Listed below are work function, surface energy, density of states near the Fermi level and net spin moment per atom of 9 films with (110) faces that contain palladium. Every value was calculated with PBE using GPAW.

| crystal | crystal structure | film | work function (eV) | surface energy (J/m²) | DOS within 0.2 eV of the Fermi level (states/eV per atom) | net moment per atom (μB) |
|---|---|---|---|---|---|---|
| MnZnPd2(110) | Pmmm | 9.0 Å | 4.59 | 1.234 | 0.398 | 1.10 |
| MnAlNiPd(110) | P4mm | 6.3 Å | 4.56 | 1.403 | 0.471 | 1.04 |
| MnCo2Pd(110) | P4mm | 7.8 Å | 4.49 | 2.123 | 0.886 | 1.93 |
| Fe3Pd2Pt(110) | P4/mmm | 5.8 Å | 4.72 | 1.889 | 0.937 | 1.77 |
| FePd(110) | P4/mmm | 7.7 Å | 4.54 | 1.801 | 0.950 | 1.72 |
| MnCoPd2(110) | Pmmm | 4.4 Å | 4.72 | 1.456 | 1.016 | 1.68 |
| Fe2PdPt(110) | P4/mmm | 3.8 Å | 4.80 | 1.900 | 1.042 | 1.77 |
| NiAu2Pd(110) | P4/mmm | 4.1 Å | 5.30 | 1.232 | 1.299 | 0.24 |
| NiPd(110) | P4/mmm | 7.7 Å | 4.98 | 1.708 | 1.702 | 0.59 |

- On the whole, the crystals with a larger work function are also those with a higher density of states near the Fermi level, with some exceptions.
- MnZnPd2(110) runs against this: its work function is larger than that of MnCo2Pd(110) (4.59 eV against 4.49 eV), yet its density of states near the Fermi level, 0.398 states/eV per atom, is lower than the 0.886 states/eV per atom of MnCo2Pd(110).
- For the 3 crystals that contain nickel, the mean work function comes to 4.95 eV. The other crystals give a mean of 4.64 eV.